# Transverse speed of sound, minimum optical phonon frequency, maximum zone-centre phonon frequency without LO shift and formation energy of crystals of space group P6_3/mmc, computed values

The transverse speed of sound, minimum optical phonon frequency, maximum zone-centre phonon frequency without LO shift and formation energy of the 6 crystals of space group P6_3/mmc in the following table are calculated values, obtained with LDA as implemented in GPAW 26.7.0.

```
crystal,transverse speed of sound (km/s),min. optical phonon at Γ (cm⁻¹),"max. phonon at Γ, no LO shift (cm⁻¹)",formation energy (eV/atom)
NaAuSe,1.3,18,163.5,-0.528
TaBeSi,3.6,115,734.1,-0.321
BaLiAs,2.6,64,351.2,-1.019
TiBeSi,5.4,252,716.7,-0.595
KNbO2,4.3,76,679.3,-2.532
BaLiBi,2.0,55,328.3,-0.908
```

Of all the crystals in the table, TiBeSi shows the highest transverse speed of sound (5.4 km/s) and NaAuSe the lowest (1.3 km/s). In general, a higher minimum optical phonon frequency goes along with a higher transverse speed of sound in this set. This is not without exceptions. TaBeSi, whose minimum optical phonon frequency of 115 cm⁻¹ is higher than that of KNbO2 (76 cm⁻¹), has a transverse speed of sound of 3.6 km/s, which is lower than the 4.3 km/s of KNbO2.